**A table of mean nearest-neighbour distance and density for crystals that contain nitrogen**

We calculated the mean nearest-neighbour distance and density of 16 crystals that contain nitrogen with vdW-DF-cx in SIESTA 5.4.2 and list the results below. The mean atomic mass is not a calculated result but follows directly from the chemical formula.

```
crystal     structure  mean atomic mass (u)  mean nearest-neighbour distance (Å)  density (g/cm³)
KNO3              R3m                  20.2                                1.598             2.22
YAl3N4           Cmmm                  28.2                                2.095             4.65
MgGeN2         Pna2_1                  31.2                                1.936             4.27
VN             P4/nmm                  32.5                                2.035             6.26
Ti3SnN4Cl4       Cmm2                  38.3                                2.154             3.64
Ti2NbN3        I4/mmm                  38.4                                2.105             6.46
Ga4AsPN2        P-42m                  51.6                                2.144             5.20
ZrN         NiAs type                  52.6                                2.320             7.04
NbCrN          P4/nmm                  53.0                                2.060             7.97
Ti2TaNbN4        P2/m                  53.2                                2.134             8.79
HfTi2MoN4        P3m1                  53.3                                2.141             8.76
Sn3N4           Fd-3m                  58.9                                2.157             7.08
HfNb3N4          C2/m                  64.2                                2.236             9.64
In5P3N2          Imm2                  69.5                                2.336             5.35
ZrHfWN3          Imm2                  82.6                                2.192            12.23
WN          NiAs type                  98.9                                2.185            16.30
```

Ordered by mean nearest-neighbour distance, the crystals fall roughly into the same order of mean atomic mass. Compared with NbCrN, Ti3SnN4Cl4 has a larger mean nearest-neighbour distance (2.154 Å against 2.060 Å) but a lower mean atomic mass (38.3 u against 53.0 u), contrary to the trend. The mean nearest-neighbour distance is 2.157 Å for Sn3N4 and 2.185 Å for WN, nearly equal, whereas the mean atomic mass is clearly different at 58.9 u and 98.9 u respectively.